Crystals of two elements: calculated density, volume per atom and minimum direct gap

Listed below are 10 crystals of two elements together with their density, volume per atom and minimum direct gap. These values were obtained from PW91 calculations in SIESTA. It should be kept in mind that the mean atomic mass follows from the composition and was not calculated.

| crystal | density (g/cm³) | mean atomic mass (u) | volume per atom (Å³) | minimum direct gap (eV) |
|---|---|---|---|---|
| SnO2 (P6_3/mmc) | 2.727 | 50.2 | 30.587 | 0.692 |
| RbF (rock salt) | 3.718 | 52.2 | 23.329 | 5.647 |
| SnO2 (P6_222) | 3.590 | 50.2 | 23.237 | 1.575 |
| ZnS (zinc blende) | 3.958 | 48.7 | 20.443 | 2.160 |
| KF (rock salt) | 2.446 | 29.0 | 19.722 | 6.053 |
| BaH2 (Pnma) | 4.148 | 46.4 | 18.595 | 3.475 |
| La2O3 (P-3m1) | 6.481 | 65.2 | 16.694 | 3.990 |
| SiO2 (P6_222) | 2.368 | 20.0 | 14.042 | 5.691 |
| ZnO (zinc blende) | 5.497 | 40.7 | 12.292 | 0.838 |
| BeO (wurtzite) | 2.976 | 12.5 | 6.977 | 7.479 |

Of the crystals in the table, SnO2 (P6_3/mmc) has the largest volume per atom, at 30.587 Å³, and BeO has the smallest, at 6.977 Å³. As a rule, though not without exceptions, the crystals with the higher mean atomic mass are also those with the larger volume per atom. One exception is La2O3, compared with ZnS. Although the mean atomic mass of La2O3 is higher (65.2 u against 48.7 u), its volume per atom (16.694 Å³) is smaller than that of ZnS (20.443 Å³).